We start from a table of 10 crystals that contain strontium. The columns give the band gap, density and volume per atom, which were obtained from AM05 calculations run in VASP. Note the difference in kind here: the mean atomic mass comes from the formula alone, not from the calculations.

| crystal | mean atomic mass (u) | band gap (eV) | density (g/cm³) | volume per atom (Å³) |
|---|---|---|---|---|
| SrZnAl2As (P3m1) | 56.38 | 0.0 | 4.10 | 22.8 |
| Sr2ZrTaO6 (P4/mmm) | 54.34 | 0.0 | 6.64 | 13.6 |
| SrAg2Ge2 (I4/mmm) | 89.72 | 0.0 | 7.13 | 20.9 |
| Sr2NiCuSb2 (P-6m2) | 90.17 | 0.0 | 5.96 | 25.1 |
| SrNi2Ge2 (I4/mmm) | 70.05 | 0.0 | 6.71 | 17.3 |
| SrMgSe2 (P4/mmm) | 67.47 | 0.9 | 4.32 | 26.0 |
| SrC2 (I4/mmm) | 37.21 | 1.5 | 3.29 | 18.8 |
| SrMgS2 (P4/mmm) | 44.01 | 1.6 | 3.19 | 22.9 |
| SrMgO2 (P4/mmm) | 35.98 | 1.9 | 4.28 | 14.0 |
| Sr2ZrSnO6 (P4/mmm) | 48.12 | 2.6 | 5.77 | 13.8 |

In the sequence SrMgO2 1.9 eV, SrMgS2 1.6 eV, SrMgSe2 0.9 eV, only one element is replaced by the next one down its group, and each step lowers the band gap. In most rows, the mean atomic mass is lower when the band gap is larger. This is a tendency rather than a strict rule.

An exception appears with SrMgSe2 and Sr2ZrTaO6. Although SrMgSe2 has the larger band gap (0.9 eV against 0.0 eV), its mean atomic mass of 67.47 u is higher than the 54.34 u of Sr2ZrTaO6. Sr2ZrSnO6 and SrC2 also go against the tendency. The band gap of Sr2ZrSnO6 is larger (2.6 eV versus 1.5 eV), and still the mean atomic mass of Sr2ZrSnO6, at 48.12 u, is higher than that of SrC2, at 37.21 u.